For 8 films with (110) faces, the density of states near the Fermi level and maximum atomic spin moment were calculated with WC. The calculations were performed with FLEUR, and the results are collected in the table. Structural relaxation was carried out with PBEsol before the calculations reported here.

| crystal | crystal structure | film | DOS within 0.2 eV of the Fermi level (states/eV per atom) | max. spin moment of an atom (μB) |
|---|---|---|---|---|
| Ni(110) | – | 7 Å, Ni at the surface | 1.742 | 0.78 |
| NiPd(110) | – | 9 Å, Pd at the surface | 1.650 | 0.86 |
| NiAg(110) | – | 8 Å, Ag at the surface | 1.416 | 0.48 |
| Co3PdPt2(110) | – | 11 Å, Pd at the surface | 1.278 | 2.04 |
| CoPt(110) | – | 11 Å, Pt at the surface | 1.262 | 2.01 |
| FePt(110) | P4/mmm | 7.6 Å | 1.115 | 3.09 |
| Fe5Co3Ru2(110) | – | 10 Å, Ru at the surface | 1.056 | 2.76 |
| FeCo(110) | CsCl type | 11.9 Å | 0.656 | 2.83 |

The maximum atomic spin moment ranges from 0.48 μB for NiAg(110) to 3.09 μB for FePt(110). Where the maximum atomic spin moment is larger, the density of states near the Fermi level is mostly lower. An exception to this trend is Ni(110): its maximum atomic spin moment is larger than that of NiAg(110) (0.78 μB vs 0.48 μB), yet its density of states near the Fermi level is higher (1.742 states/eV per atom vs 1.416 states/eV per atom). Averaged over the 3 crystals that contain nickel, the maximum atomic spin moment is 0.71 μB. For the other crystals, the average is 2.55 μB.